Table of outward shift of the neighbours and maximum shift of a host atom for selenium vacancies in crystals that contain selenium

PET-MAD-S 1.6+D3(BJ) calculations in UPET 0.3.1 gave the outward shift of the neighbours and maximum shift of a host atom listed here for 9 selenium vacancies in crystals that contain selenium.

```
crystal      crystal structure                                      defect  mean outward shift of neighbours (Å)  max. shift of a host atom (Å)
In2TeSe                   P3m1  Se vacancy (site 1 of 2), cell of 31 atoms                                −0.227                          0.228
W2SeS3                    P3m1                Se vacancy, cell of 23 atoms                                 0.006                          0.028
Mo4Te2Se3S3                 Pm  Se vacancy (site 1 of 3), cell of 23 atoms                                 0.048                          0.129
Ga2SeS                    P3m1  Se vacancy (site 1 of 2), cell of 31 atoms                                −0.264                          0.278
MoSeS                    P-6m2                Se vacancy, cell of 23 atoms                                 0.013                          0.029
Sb2Se3                    Pnma  Se vacancy (3-fold site), cell of 39 atoms                                −0.237                          0.597
NaCuSe                  P4/nmm                Se vacancy, cell of 23 atoms                                −0.384                          1.061
Ga7InSe7S                 P3m1  Se vacancy (site 1 of 7), cell of 47 atoms                                −0.318                          0.322
Sb6Te4Se4S                  Cm  Se vacancy (3-fold site), cell of 29 atoms                                −0.220                          0.630
```

Where the maximum shift of a host atom was larger, the outward shift of the neighbours was mostly smaller. The comparison of the Se vacancy in Sb6Te4Se4S with the Se vacancy in Ga2SeS ran the other way. With 0.630 Å against 0.278 Å, the Se vacancy in Sb6Te4Se4S had the larger maximum shift of a host atom, yet its outward shift of the neighbours of −0.220 Å was larger than the −0.264 Å of the Se vacancy in Ga2SeS. The tendency also failed for the Se vacancy in Mo4Te2Se3S3 compared with the Se vacancy in W2SeS3: the maximum shift of a host atom was 0.129 Å for the Se vacancy in Mo4Te2Se3S3 and 0.028 Å for the Se vacancy in W2SeS3, so the Se vacancy in Mo4Te2Se3S3 had the larger maximum shift of a host atom, but the outward shift of the neighbours of the Se vacancy in Mo4Te2Se3S3 (0.048 Å) was larger than that of the Se vacancy in W2SeS3 (0.006 Å). The maximum shift of a host atom ranged from 0.028 Å for the Se vacancy in W2SeS3 to 1.061 Å for the Se vacancy in NaCuSe. Crystals that contain sulfur, 6 in all, averaged 0.236 Å in maximum shift of a host atom, against 0.629 Å for the remaining ones.